The 10 crystals that contain tungsten in the following table were each treated with PBE in Quantum ESPRESSO 7.5, and the table shows the calculated mean nearest-neighbour distance and formation energy.

```
crystal	structure	mean nearest-neighbour distance (Å)	formation energy (eV/atom)
WO3	P2_1/c	1.813	-2.1417
Li2WGeO6	R-3	1.927	-1.9865
CrW3O12	Pmmm	1.873	-1.8799
K2ZrWCl6	P-3m1	2.722	-1.3139
HfWCN	P3m1	2.223	-0.5990
NbW2Si6	C2/m	2.643	-0.3833
W2MoSi6	C222	2.572	-0.3377
NbCo6W	P-6m2	2.489	-0.1086
WMo4	C2/m	2.736	-0.0023
AuW3	Fm-3m	2.782	0.5492
```

If the crystals are compared in pairs, the one with the larger mean nearest-neighbour distance usually also has the higher formation energy. The trend does not hold everywhere. Compare K2ZrWCl6 and NbCo6W, with a mean nearest-neighbour distance of 2.722 Å and 2.489 Å respectively. Although K2ZrWCl6 has the larger mean nearest-neighbour distance, its formation energy of −1.3139 eV/atom is lower than the −0.1086 eV/atom found for NbCo6W. A similar mean nearest-neighbour distance does not imply a similar formation energy. For K2ZrWCl6 and WMo4 the mean nearest-neighbour distances are 2.722 Å and 2.736 Å, whereas the formation energies are −1.3139 eV/atom and −0.0023 eV/atom. At the top of the range for mean nearest-neighbour distance is AuW3, with 2.782 Å. At the bottom is WO3, with 1.813 Å.